The table lists 6 crystals that contain cobalt with their minimum optical phonon frequency, elastic constant C33, longitudinal speed of sound and elastic constant C44. All values were calculated with PBEsol in Quantum ESPRESSO 7.5.

```
crystal,structure,min. optical phonon at Γ (cm⁻¹),C33 (GPa),longitudinal speed of sound (km/s),C44 (GPa)
Ga2CoRu,P4/mmm,138.6,325,5.9,115.42
Co4Si3Ge,R3,184.5,385,7.1,114.03
YCo2Si2,I4/mmm,177.9,256,7.0,120.23
TaCo2Rh,P4/mmm,140.1,420,6.0,198.27
CoBi,NiAs type,108.0,197,4.1,81.46
Co3IrSi4,R3,147.4,427,6.6,106.32
```

The minimum optical phonon frequency is highest for Co4Si3Ge (184.5 cm⁻¹) and lowest for CoBi (108.0 cm⁻¹). Rank the crystals by minimum optical phonon frequency, then by longitudinal speed of sound. The two rankings agree completely.